Crystals that contain molybdenum: elastic constant C44, elastic constant C13 and elastic constant C33

We look at 16 crystals that contain molybdenum. Their elastic constant C44, elastic constant C13 and elastic constant C33 were calculated with PET-OMat-S. The code was UPET. The mean atomic mass is not a calculated result. It follows from the formula.

```
crystal      structure  mean atomic mass (u)  C44 (GPa)  C13 (GPa)  C33 (GPa)
TaWMoAs3            R3                   114        160     142.36     380.22
TaMo2CN2          P3m1                    69        166     194.46     702.47
Al3Mo5          I4/mcm                    70         71      97.07     378.54
VAlMo             I4mm                    58         65     122.31     204.32
Zr2NbMo3N6        P3m1                    54        127     197.24     341.76
NbCo2Mo           P4mm                    77         75     155.33     282.62
VCo2MoAs4        P-6m2                    71        107     114.93     251.87
NiMoGe4           R-3m                    74         56      88.76     182.58
AgMo3            Fm-3m                    99          5     159.49     277.11
MnAl9CdMo        P-6m2                    42          2      52.08      80.99
CoRuMo4           R-3m                    91         29     181.90     306.41
TaMo5N6          P-6m2                    62        119     252.13     622.29
TiAl5WMo        P4/mmm                    58         76      84.63     213.94
Mn5Mo3          P4/mmm                    70         60     126.45     261.18
NbWMo2Si2C2       P3m1                    69        169     170.88     436.36
Al4Ir2Ru2Mo       P3m1                    88         28     131.26     204.93
```

The elastic constant C33 ranges from 80.99 GPa for MnAl9CdMo to 702.47 GPa for TaMo2CN2. Sort the crystals by elastic constant C33. The elastic constant C13 then mostly rises along the list. So a higher elastic constant C33 tends to go with a higher elastic constant C13.

The tendency does not hold for Al3Mo5 and AgMo3. The elastic constant C33 is 378.54 GPa for Al3Mo5 and 277.11 GPa for AgMo3. The elastic constant C13 is 97.07 GPa for Al3Mo5 and 159.49 GPa for AgMo3, so lower for Al3Mo5. Consider the 3 crystals that contain tantalum. On average their elastic constant C33 is 568.33 GPa. The remaining crystals average 263.28 GPa.